**Films with (11-20) faces that contain nitrogen: density of states near the Fermi level and work function**

Below are density of states near the Fermi level and work function for 11 films with (11-20) faces that contain nitrogen. All values come from LDA calculations run in VASP. Before these calculations, the structures were relaxed with PBEsol.

```
crystal        crystal structure    film  DOS within 0.2 eV of the Fermi level (states/eV per atom)  work function (eV)
Al2PN(11-20)                R-3m   7.8 Å                                                       0.27               4.845
TiTaCN(11-20)                R3m   9.2 Å                                                       0.36               3.946
HfWN2(11-20)               P-6m2   8.8 Å                                                       0.46               4.449
Nb2CN(11-20)               P-3m1  10.5 Å                                                       0.56               4.308
MoN(11-20)               WC type   8.5 Å                                                       0.62               4.638
Re3N(11-20)                P-6m2   8.4 Å                                                       0.67               5.047
WN(11-20)                WC type  14.2 Å                                                       0.50               4.765
Ba2N(11-20)                 R-3m   5.9 Å                                                       0.63               2.292
Sr2N(11-20)                 R-3m   9.5 Å                                                       0.40               2.425
Ca2N(11-20)                 R-3m  10.7 Å                                                       0.37               2.517
NbN(11-20)               WC type   8.8 Å                                                       0.55               4.331
```

Knowing the density of states near the Fermi level of a crystal in this table says little about its work function. No crystal in the table exceeds the density of states near the Fermi level of Re3N(11-20), 0.67 states/eV per atom, and none falls below that of Al2PN(11-20), 0.27 states/eV per atom. MoN(11-20) and Ba2N(11-20) nearly match in density of states near the Fermi level (0.62 states/eV per atom and 0.63 states/eV per atom), whereas their work functions stand clearly apart at 4.638 eV and 2.292 eV.